# Fermi velocity, volume per atom, degree of spin polarisation near the Fermi level and net spin moment per atom of elemental crystals

Each row of the table belongs to one of 7 elemental crystals and gives Fermi velocity, volume per atom, degree of spin polarisation near the Fermi level and net spin moment per atom, calculated with SCAN in VASP 6.6.1.

```
crystal,mean Fermi velocity (×10⁵ m/s),volume per atom (Å³),degree of spin polarisation (%),net moment per atom (μB)
Co (fcc),5.5,10.71,57,1.809
Ni (hcp),3.6,10.40,74,0.713
Ni (bcc),4.2,10.44,69,0.606
Co (hcp),3.7,10.44,69,1.750
Co (bcc),5.3,10.92,69,1.925
Fe (bcc),4.1,11.49,66,2.584
Mn (bcc),2.8,10.53,65,0.936
```

On the whole, the crystals with a larger net spin moment per atom are also those with a larger volume per atom, with some exceptions. Ni (hcp) runs against this: its net spin moment per atom is larger than that of Ni (bcc) (0.713 μB against 0.606 μB), yet its volume per atom, 10.40 Å³, is smaller than the 10.44 Å³ of Ni (bcc). For the 3 crystals that contain cobalt, the mean net spin moment per atom comes to 1.828 μB. The other crystals give a mean of 1.210 μB. Fe shows the largest net spin moment per atom here (2.584 μB), Ni (bcc) the smallest (0.606 μB).